# Lattice parameter a, Poisson's ratio and Young's modulus in crystals with the fluorite structure

Listed are 9 crystals with the fluorite structure with their lattice parameter a, Poisson's ratio and Young's modulus, as calculated with PBE in VASP 6.6.1.

| crystal | a (Å) | Poisson's ratio | Young's modulus (GPa) |
|---|---|---|---|
| SnO2 | 5.15 | 0.3646 | 151.39 |
| SrI2 | 8.07 | 0.3588 | 18.38 |
| SrBr2 | 7.46 | 0.3428 | 26.24 |
| BaBr2 | 7.76 | 0.3322 | 24.46 |
| SrCl2 | 7.05 | 0.3271 | 35.08 |
| MoH2 | 4.41 | 0.3074 | 242.30 |
| VH2 | 4.21 | 0.2755 | 236.48 |
| CrH2 | 4.11 | 0.2527 | 253.50 |
| LuH2 | 5.02 | 0.2240 | 154.41 |

The highest Poisson's ratio, 0.3646, belongs to SnO2, the lowest, 0.2240, to LuH2. Crystals with a higher Poisson's ratio generally have a larger lattice parameter a.

SnO2 departs from this: its Poisson's ratio is higher than that of BaBr2 (0.3646 against 0.3322), yet its lattice parameter a is smaller (5.15 Å against 7.76 Å). The series SrCl2 0.3271, SrBr2 0.3428, SrI2 0.3588, differing by one element down a group, shows a Poisson's ratio rising at every step.